**The minimum direct gaps of crystals of space group C2/m that contain oxygen**

The table below lists the minimum direct gaps of 7 crystals of space group C2/m that contain oxygen, as calculated with PBE in VASP 6.6.1. All structures had first been relaxed with PBEsol, and the calculations were then done on them. Note the difference in kind: the mean atomic mass comes from the formula, not from the calculations.

```
crystal     minimum direct gap (eV)  mean atomic mass (u)
GaInO3                         1.79                  46.5
K2WO4                          4.89                  46.6
Nb2O5                          2.86                  38.0
Sr4TaRhO8                      0.84                  54.5
Ba2LaTaO6                      3.83                  69.1
GaIn2Cu3O6                     1.03                  48.8
AlInO3                         2.69                  38.0
```

The largest minimum direct gap in the table belongs to K2WO4, at 4.89 eV, and the smallest to Sr4TaRhO8, at 0.84 eV. Knowing the minimum direct gap of a crystal in this table tells us little about its mean atomic mass.